**A table of crystals of space group P4/mmm that contain oxygen with their densities of states near the Fermi level**

For 9 crystals of space group P4/mmm that contain oxygen, the densities of states near the Fermi level given below were calculated with WC using GPAW 26.7.0. All structures were taken after a relaxation with PBE. The mean atomic mass is not a result of the calculations. It follows from the formula. Some of the crystals here exist only on paper. Calculations of this type do not decide whether they can be made.

```
crystal    DOS within 0.2 eV of the Fermi level (states/eV per atom)  mean atomic mass (u)
Ba2GaAuO4                                                      0.148                    76
Sr2TiNbO6                                                      0.200                    41
Ba2TaFeO6                                                      0.239                    61
Sr2ZrNbO6                                                      0.252                    46
Sr2HfNbO6                                                      0.270                    54
Sr2HfRuO6                                                      0.284                    55
SrNb2PbO6                                                      0.328                    58
LaTiSeO2                                                       0.393                    60
LaTiTeO2                                                       0.437                    69
```

The mean atomic mass and the density of states near the Fermi level vary here without a clear connection.